Below are mean nearest-neighbour distance, band gap and energy above the bulk of 8 single layers that contain chlorine. None of the values is measured. They were computed in the unnamed plane-wave code with PBE+D3(BJ).

| crystal | mean nearest-neighbour distance (Å) | band gap (eV) | energy above the bulk (J/m²) |
|---|---|---|---|
| LiBiBr2Cl2 | 2.67 | 3.1 | 0.240 |
| GaTeCl | 2.35 | 2.3 | 0.259 |
| CuCl2 | 2.28 | 0.2 | 0.212 |
| YZrCl2 | 2.69 | 0.0 | 0.283 |
| VClO | 2.08 | 0.0 | 0.264 |
| TiCl3 | 2.41 | 0.0 | 0.234 |
| Ti2Br3Cl3 | 2.48 | 0.0 | 0.244 |
| Cu2WP2Cl2 | 2.27 | 0.8 | 0.393 |

In this set, the energy above the bulk does not follow the mean nearest-neighbour distance in any clear way.